A table of band gaps for crystals that contain sulfur

I calculated the band gaps of 9 crystals that contain sulfur with r2SCAN+D3(BJ). The program used was GPAW. The results are collected in the table. The atomic positions and cells were relaxed with PBE+D3(BJ) beforehand. The calculations did not produce the mean atomic mass. It was worked out from the formula.

| crystal | band gap (eV) | mean atomic mass (u) |
|---|---|---|
| AlPS4 (I222) | 2.6 | 31.03 |
| Al2SeS (R3m) | 1.6 | 41.25 |
| GaInS2 (P6_3mc) | 1.4 | 62.17 |
| AlPTe2S2 (C2) | 0.7 | 62.88 |
| InS (P-6m2) | 1.1 | 73.44 |
| Ga2In4Se3S3 (Cm) | 1.5 | 77.65 |
| In2SeS (P3m1) | 0.9 | 85.17 |
| In8Se7S (P3m1) | 0.7 | 93.96 |
| Bi2TeSeS (R3m) | 0.4 | 131.32 |

Crystals with a larger band gap tend to have a lower mean atomic mass. This is a general trend and not a strict rule. The trend does not hold for Ga2In4Se3S3 and AlPTe2S2. Ga2In4Se3S3 has a band gap of 1.5 eV, while AlPTe2S2 has 0.7 eV. However, Ga2In4Se3S3 has a mean atomic mass of 77.65 u, which is higher than the 62.88 u of AlPTe2S2. I split the table into two groups. The 3 crystals that contain aluminium have a mean band gap of 1.6 eV. For the rest, the mean is 1.0 eV. The largest band gap in the table belongs to AlPS4 (2.6 eV). The smallest band gap belongs to Bi2TeSeS (0.4 eV).